## Crystals that contain oxygen compared by band gaps

Values of band gaps were computed with r2SCAN in VASP 6.6.1 for 10 crystals that contain oxygen. They are listed below. The calculations used crystal structures relaxed with PBEsol. The mean atomic mass depends only on the formula and is therefore not a calculated result.

```json
[
  {"crystal": "Sn2CO6", "structure": "C222", "mean atomic mass (u)": 38, "band gap (eV)": 2.3},
  {"crystal": "LuTaSi2O8", "structure": "I-4m2", "mean atomic mass (u)": 45, "band gap (eV)": 4.0},
  {"crystal": "Re2MoSeO12", "structure": "P4mm", "mean atomic mass (u)": 46, "band gap (eV)": 0.0},
  {"crystal": "CdFeO2", "structure": "P4/mmm", "mean atomic mass (u)": 50, "band gap (eV)": 0.0},
  {"crystal": "WTeO6", "structure": "Fm-3m", "mean atomic mass (u)": 51, "band gap (eV)": 2.1},
  {"crystal": "LaTi2BiO6", "structure": "P4/mmm", "mean atomic mass (u)": 54, "band gap (eV)": 0.0},
  {"crystal": "ZrHfO4", "structure": "Cmmm", "mean atomic mass (u)": 56, "band gap (eV)": 4.2},
  {"crystal": "Sr2Cu3I2O4", "structure": "I4/mmm", "mean atomic mass (u)": 62, "band gap (eV)": 0.0},
  {"crystal": "LaLuO3", "structure": "P3m1", "mean atomic mass (u)": 72, "band gap (eV)": 4.6},
  {"crystal": "HfTaPb2O6", "structure": "P4/mmm", "mean atomic mass (u)": 87, "band gap (eV)": 0.0}
]
```

Comparing the band gap with the mean atomic mass for these crystals gives no clear relation.